We calculated the volume per atom and density of 12 elemental crystals with PBEsol+D3(BJ)+ATM. The runs were done in GPAW. The table below collects the results.

```
crystal	volume per atom (Å³)	density (g/cm³)
Au (Pm-3m)	19.4	16.85
Pd (bcc)	14.3	12.32
Sr (fcc)	49.1	2.96
Sn (Immm)	25.1	7.86
Pb (fcc)	28.5	12.08
Pt (hcp)	14.8	21.84
As (Pm-3m)	18.8	6.62
Ge (Cmcm)	17.6	6.85
C (C2/m)	8.5	2.35
Pd (fcc)	14.2	12.44
Rh (fcc)	13.4	12.79
Cl (Cmce)	23.7	2.48
```

- The density and the volume per atom show no clear relation in this table.
- Density is the mean atomic mass divided by the volume per atom. With mass in u and volume in Å³, multiplying by 1.6605 gives g/cm³.
- Among these crystals, the density is highest for Pt (21.84 g/cm³). It is lowest for C (2.35 g/cm³).